## Point defects in crystals that contain tellurium: calculated gap between filled and empty levels and defect formation energy

The table below lists the gap between filled and empty levels and defect formation energy of 13 point defects in crystals that contain tellurium, all calculated with PBE+D3(BJ) in VASP 6.6.1.

| crystal | crystal structure | defect | gap between filled and empty levels (eV) | defect formation energy (eV) |
|---|---|---|---|---|
| Te | C2 | O interstitial, −2% biaxial strain in the (11-20) plane, cell of 25 atoms | 0.080 | −0.49 |
| Sb4Te3Se3 | C2/m | Sb-on-Te antisite (3-fold site), cell of 30 atoms | 0.000 | 0.59 |
| BiSb3Te4S2 | R3m | Bi-on-Te antisite (site 3 of 4), cell of 30 atoms | 0.000 | 1.09 |
| Ga4TeSe2S | P3m1 | Ga vacancy (site 2 of 4), cell of 31 atoms | 0.000 | 1.14 |
| Bi4Te3S3 | P2/m | Bi-on-Te antisite (6-fold site), cell of 30 atoms | 0.000 | 1.40 |
| BiSb3Te3Se3 | R3m | Se vacancy (site 2 of 3), cell of 29 atoms | 0.067 | 1.71 |
| Sb2As2Te3Se3 | R3m | Te vacancy (site 1 of 3), cell of 29 atoms | 0.000 | 1.83 |
| GaTlGe2Te2 | R3m | Ga vacancy, cell of 23 atoms | 0.000 | 1.85 |
| Sb2Te2Se | P1 | Se vacancy (6-fold site), cell of 29 atoms | 0.057 | 1.93 |
| Ga3InTeSe3 | P3m1 | Se-on-Ga antisite (site 2 of 3), +2% biaxial strain in the (0001) plane, cell of 32 atoms | 0.000 | 1.94 |
| Bi2SbTe3 | P3m1 | Bi vacancy (site 2 of 4), cell of 35 atoms | 0.000 | 2.07 |
| Ga8TeSe7 | P3m1 | Ga vacancy (site 1 of 8), cell of 47 atoms | 0.000 | 2.54 |
| WMoTeS3 | P3m1 | W vacancy (next to 6 S), cell of 35 atoms | 0.088 | 5.70 |

No clear connection between the defect formation energy and the gap between filled and empty levels emerges from these data. The defect formation energy spans a range from −0.49 eV for the O interstitial in Te to 5.70 eV for the W vacancy in WMoTeS3.

All defects considered here are neutral. Their energies are given for atoms exchanged with the pure elements.